# Films with (110) faces, calculated surface energy, band gap and ionisation energy

We calculated surface energy, band gap and ionisation energy for 10 films with (110) faces with WC, using SIESTA. The table gives the results.

| crystal | crystal structure | film | surface energy (J/m²) | band gap (eV) | ionisation energy (eV) |
|---|---|---|---|---|---|
| ZnF2(110) | rutile | 13.3 Å | 0.54 | 3.4 | 8.427 |
| YVO4(110) | I4_1/amd | 10.1 Å | 0.86 | 2.7 | 7.336 |
| SnS2(110) | I-42d | 7.8 Å | 0.60 | 1.5 | 6.366 |
| CdS(110) | zinc blende | 8.3 Å | 0.47 | 1.8 | 5.962 |
| GaCuSe2(110) | I-42d | 5.9 Å | 0.43 | 0.7 | 5.346 |
| TlCuSe2(110) | I-42d | 8.3 Å | 0.37 | 0.2 | 5.082 |
| SnS(110) | Pnma | 5.6 Å | 0.55 | 0.9 | 5.033 |
| K2IBr(110) | P4/mmm | 11.9 Å | 0.16 | 3.6 | 5.022 |
| Sr2SnO4(110) | Cmce | 7.8 Å | 1.16 | 2.4 | 4.874 |
| GaAs(110) | zinc blende | 16.1 Å | 0.71 | 0.9 | 4.833 |

In this set, the band gap does not follow the ionisation energy in any clear way. The band gap ranges from 0.2 eV for TlCuSe2(110) to 3.6 eV for K2IBr(110). SnS(110) and K2IBr(110) match closely in ionisation energy, at 5.033 eV and 5.022 eV, while their band gap values, 0.9 eV and 3.6 eV, are clearly apart.